For 9 crystals of two elements, Fermi velocity and formation energy were computed at the AM05 level using VASP and are summarized in the table.

```
crystal,mean Fermi velocity (×10⁵ m/s),formation energy (eV/atom)
Li3Sb (P4/mmm),5.608,-0.435
TiNi (CsCl type),3.456,-0.357
GaNi3 (Cu3Au type),2.321,-0.335
TiAl (WC type),3.018,-0.257
TiAl (R-3m),2.945,-0.189
In2Ni (P4/mmm),7.303,-0.112
AlCu (R-3m),8.788,-0.111
AlAg (R-3m),9.072,-0.069
AgAu (Pmmn),11.353,-0.042
```

The Fermi velocity ranges from 2.321 ×10⁵ m/s for GaNi3 to 11.353 ×10⁵ m/s for AgAu. A higher Fermi velocity is mostly accompanied by a higher formation energy. For Li3Sb and TiAl (R-3m) the trend does not hold: Li3Sb has the higher Fermi velocity (5.608 ×10⁵ m/s, 2.945 ×10⁵ m/s for TiAl (R-3m)), and its formation energy of −0.435 eV/atom is lower than the −0.189 eV/atom of TiAl (R-3m). Crystals that contain titanium (3 in total) show a mean Fermi velocity of 3.140 ×10⁵ m/s, compared with 7.407 ×10⁵ m/s for the others.